For this exercise I calculated the ionisation energy, minimum direct gap and electron affinity of 10 films with (100) faces with PBEsol, running CP2K, and collected the results in the table below. The crystal structures come from an earlier relaxation with PBE.

| crystal | crystal structure | film | ionisation energy (eV) | minimum direct gap (eV) | electron affinity (eV) |
|---|---|---|---|---|---|
| Al3Ga2As3P2(100) | Imm2 | 4.0 Å | 5.76 | 1.90 | 3.873 |
| Mg2ClF3(100) | – | 9 Å, Cl at the surface | 7.33 | 3.18 | 4.161 |
| ZrO2(100) | Pca2_1 | 10.6 Å | 7.22 | 3.67 | 3.551 |
| LaCuSeO(100) | P4/nmm | 6.1 Å | 3.33 | 1.04 | 2.316 |
| SrBr2(100) | Pnma | 17.3 Å | 7.07 | 4.14 | 2.936 |
| YNbO4(100) | P2_1 | 15.6 Å | 6.90 | 2.93 | 4.096 |
| PbSbClO2(100) | Cmcm | 11.4 Å | 6.29 | 1.72 | 4.565 |
| NaBiSeS(100) | Pmn2_1 | 8.4 Å | 4.47 | 0.56 | 3.915 |
| ZrHfO4(100) | P2_1 | 5.1 Å | 7.43 | 3.49 | 4.000 |
| Mg5ZnO6(100) | C2/m | 12.8 Å | 5.22 | 3.19 | 2.207 |

I see a tendency for ionisation energy and minimum direct gap to go up together, with some exceptions. Among the exceptions I count Mg2ClF3(100) and SrBr2(100). Here the crystal with the higher ionisation energy, Mg2ClF3(100) (7.33 eV against 7.07 eV), has the smaller minimum direct gap (3.18 eV against 4.14 eV). The ionisation energy ranges from 3.33 eV for LaCuSeO(100) up to 7.43 eV for ZrHfO4(100).